## Computed distance to the site's neighbours, change in volume per atom and density of states near the Fermi level of point defects in crystals that contain phosphorus

This memo covers 19 point defects in crystals that contain phosphorus. For each one the table gives distance to the site's neighbours, change in volume per atom and density of states near the Fermi level, as calculated with PBEsol in VASP.

```
crystal	crystal structure	defect	mean distance to neighbours (Å)	change in volume (%)	DOS within 0.4 eV of the Fermi level (states/eV per atom)
Ga2PN	P3m1	C-doped, cell of 36 atoms	1.9680	-3.37	0.10
AlGaSbP	R3m	14.3% Ge	2.4197	-2.13	0.12
NbP	NiAs type	5.56% O	2.4793	-1.26	0.41
CdGeAsP	R3m	Si-doped, cell of 28 atoms	2.4743	-1.04	0.37
GaBAsP	R3m	Ge-doped, cell of 28 atoms	2.2424	-0.76	0.14
LiLaCdP2	Pmmm	16.7% Ga	2.7034	-0.75	0.29
In2AsP	R-3m	14.3% Si	2.8191	-0.29	0.46
Fe2P	P-62m	5.56% Ni	2.6593	-0.07	0.94
B3PN2	P3m1	C-doped, cell of 24 atoms	1.6258	0.09	0.04
AlIn3PN3	P3m1	Sn-doped, cell of 32 atoms	2.1074	0.21	0.14
TiCrP	P-62m	Cu-doped, cell of 27 atoms	2.6242	0.54	0.57
WP	I4_1md	Se-doped, cell of 36 atoms	2.5294	0.81	0.51
TaNbAsP	Imm2	Zr-doped, cell of 36 atoms	2.6055	0.82	0.25
Al3Ga3PN5	P3m1	O-doped, cell of 36 atoms	2.0308	1.11	0.13
B7P3N4	R3m	25% C	1.6742	1.18	0.10
SrIrP	P2_13	12.5% As	2.3928	1.22	0.25
Hf2Nb2PC2N	I4/mmm	F-doped, cell of 32 atoms	2.5023	1.52	0.42
CoP3	Im-3	12.5% Zn	2.3822	2.62	0.17
Ga6PN5	P3m1	Ge-doped, cell of 36 atoms	2.2767	3.97	0.10
```

In most cases a larger distance to the site's neighbours goes along with a higher density of states near the Fermi level. LiLaCdP2 with 16.7% Ga and Se-doped WP are a case where it does not hold. LiLaCdP2 with 16.7% Ga has 2.7034 Å for distance to the site's neighbours and Se-doped WP has 2.5294 Å, yet the density of states near the Fermi level of LiLaCdP2 with 16.7% Ga is lower, at 0.29 states/eV per atom against 0.51 states/eV per atom. Zr-doped TaNbAsP and NbP with 5.56% O do not follow the trend either. The distance to the site's neighbours of Zr-doped TaNbAsP is larger (2.6055 Å versus 2.4793 Å), while its density of states near the Fermi level is lower (0.25 states/eV per atom versus 0.41 states/eV per atom for NbP with 5.56% O).